# Results for crystals of space group Pm that contain germanium: formation energy, mean nearest-neighbour distance and density

The following table gives calculated values for 8 crystals of space group Pm that contain germanium: the formation energy, mean nearest-neighbour distance and density, obtained with PBEsol in GPAW 26.7.0.

```
crystal        formation energy (eV/atom)  mean nearest-neighbour distance (Å)  density (g/cm³)
K2GeSnBr6                         -1.2362                                 2.76              3.7
NbW2MoSi6Ge2                      -0.4183                                 2.62              8.6
PdPt3SiGe3                        -0.5641                                 2.47             12.3
Ir4Si3Ge                          -0.6100                                 2.43             13.4
NiPdPt2Si2Ge2                     -0.5573                                 2.40             10.6
Si5Ge3                             0.0152                                 2.37              3.5
Ni3PtGe4                          -0.4100                                 2.36              9.9
SiGe5N8                           -0.3022                                 1.81              4.9
```

No crystal in the table has a mean nearest-neighbour distance above that of K2GeSnBr6, which is 2.76 Å, and none has one below that of SiGe5N8, which is 1.81 Å. There is a general trend in the table. When the formation energy is higher, the mean nearest-neighbour distance is in most cases smaller. An exception can be seen in NbW2MoSi6Ge2 and Ir4Si3Ge. With a formation energy of -0.4183 eV/atom against -0.6100 eV/atom, NbW2MoSi6Ge2 has the higher formation energy, and still its mean nearest-neighbour distance is larger: 2.62 Å against 2.43 Å for Ir4Si3Ge.